**A table of crystals of space group R3m that contain sulfur with their elastic constants C13**

Let us work through a set of 6 crystals of space group R3m that contain sulfur. Their elastic constants C13 were calculated with SIESTA 5.4.2 at the PBEsol+D3(BJ) level and are listed below. Unlike the other columns, the mean atomic mass was not calculated with the method above but worked out from the formula.

| crystal | C13 (GPa) | mean atomic mass (u) |
|---|---|---|
| MgHg3Se2S2 | 48 | 106.0 |
| In2SeS | 20 | 85.2 |
| MgCd3Se2S2 | 45 | 72.9 |
| GaInS2 | 19 | 62.2 |
| Mg4CdTeS4 | 40 | 46.5 |
| Al2SeS | 14 | 41.2 |

There is a clear tendency here: where the elastic constant C13 is higher, the mean atomic mass is usually higher too. A departure from this is found for MgCd3Se2S2 and In2SeS. Although the elastic constant C13 of MgCd3Se2S2 is higher (45 GPa versus 20 GPa), its mean atomic mass is lower (72.9 u versus 85.2 u). The mean elastic constant C13 is 44 GPa for the 3 crystals that contain magnesium and 18 GPa for those that do not. As always with such calculations, they do not show whether all of these crystals can be made, and some have only been studied on paper.